### Comparison of point defects in crystals that contain platinum by change in volume per atom, distance to the site's neighbours and density of states near the Fermi level

This entry collects 9 point defects in crystals that contain platinum. For each one, the change in volume per atom, distance to the site's neighbours and density of states near the Fermi level were calculated with rSCAN, and the runs were done in VASP 6.6.1.

| crystal | crystal structure | defect | change in volume (%) | mean distance to neighbours (Å) | DOS within 0.4 eV of the Fermi level (states/eV per atom) |
|---|---|---|---|---|---|
| PdPtSi2 | P2_1/m | 25% Al, −2% biaxial strain in the (100) plane | 0.3 | 2.598 | 0.21 |
| Hg4Pt | Im-3m | 25% Mg | -3.1 | 2.625 | 0.19 |
| Ni5Pt3Si2Ge2 | P3m1 | 16.7% Zn | -1.1 | 2.632 | 0.37 |
| Pt3Rh | Cu3Au type | 16.7% Pd | -0.5 | 2.760 | 1.56 |
| NiPt3Si4 | Pm | 25% Sb | 9.5 | 2.765 | 0.30 |
| Pt2WMo | Pmm2 | 25% Au | 1.6 | 2.801 | 0.61 |
| V3Pt | Pm-3n | 16.7% Hf | 6.9 | 2.854 | 1.08 |
| Al3CuPt | P-3m1 | Pb-doped, cell of 30 atoms | 2.6 | 2.903 | 0.21 |
| In2Pt | antifluorite | 25% Sn | 6.7 | 2.973 | 0.30 |

The highest density of states near the Fermi level in the table belongs to Pt3Rh with 16.7% Pd, at 1.56 states/eV per atom. At the other end, Hg4Pt with 25% Mg has the lowest density of states near the Fermi level, at 0.19 states/eV per atom. If you sort the entries by distance to the site's neighbours, the density of states near the Fermi level does not follow any clear pattern.